For 19 films that contain gallium, the ionisation energy, electron affinity, mean nearest-neighbour distance and minimum direct gap given below were obtained from PBE calculations performed in VASP.

```
crystal             crystal structure                     film  ionisation energy (eV)  electron affinity (eV)  mean nearest-neighbour distance (Å)  minimum direct gap (eV)
Al2Ga2C3(11-20)                  R-3m                    5.0 Å                    4.71                   4.416                                 1.96                     0.51
GaAlN2(11-20)                    R-3m                    8.9 Å                    4.72                   4.347                                 1.97                     0.37
AlGa3InP5(100)                      –   9 Å, In at the surface                    4.49                   3.234                                 2.40                     1.39
Al3GaSb3As(11-20)                 R3m                    8.6 Å                    4.87                   4.043                                 2.60                     1.20
Ga3As2P(010)                     Imm2                   12.0 Å                    4.99                   3.937                                 2.41                     1.13
GaAs(110)                           –  10 Å, As at the surface                    4.94                   4.076                                 2.48                     0.92
Ga3Sb2P(100)                    I-4m2                    4.2 Å                    4.70                   4.106                                 2.49                     0.59
AlGaInAs3(010)                     Cm                    8.3 Å                    5.08                   3.859                                 2.50                     1.22
Ga4InAs5(100)                    Imm2                    8.3 Å                    4.95                   3.912                                 2.49                     1.04
Ga3SbAsP(11-20)                  P3m1                    4.1 Å                    5.19                   3.760                                 2.41                     1.62
Ga3B2SbAs4(11-20)                 R3m                    7.7 Å                    4.91                   4.069                                 2.28                     0.97
GaSb(110)                           –   9 Å, Sb at the surface                    4.54                   4.021                                 2.68                     0.84
Al2GaP3(100)                    I-4m2                    7.8 Å                    5.64                   4.260                                 2.35                     1.79
Al2Ga2InAs5(11-20)                R3m                    6.2 Å                    5.13                   4.739                                 2.49                     0.56
Al2Ga3As3P2(100)                 Imm2                    4.0 Å                    5.53                   3.643                                 2.35                     1.88
AlGa4Sb5(100)                    Imm2                    4.4 Å                    4.88                   3.869                                 2.64                     1.30
Al3Ga2As5(100)                  I-4m2                    4.1 Å                    5.47                   3.714                                 2.42                     1.76
AlGaIn2As4(010)                    Cm                   10.5 Å                    4.99                   4.131                                 2.53                     0.86
Al2Ga2AsP3(010)                    Cm                    3.9 Å                    5.80                   3.756                                 2.32                     2.12
```

Among the entries, the largest electron affinity belongs to Al2Ga2InAs5(11-20), at 4.739 eV, and the smallest to AlGa3InP5(100), at 3.234 eV. A larger electron affinity generally goes with a smaller minimum direct gap in this set.

The tendency does not hold for Al2GaP3(100) relative to Ga4InAs5(100): with 4.260 eV against 3.912 eV, Al2GaP3(100) has the larger electron affinity, but its minimum direct gap of 1.79 eV is larger than that of Ga4InAs5(100), 1.04 eV. The mean electron affinity is 3.814 eV among the 7 crystals that contain phosphorus and 4.100 eV among the remainder.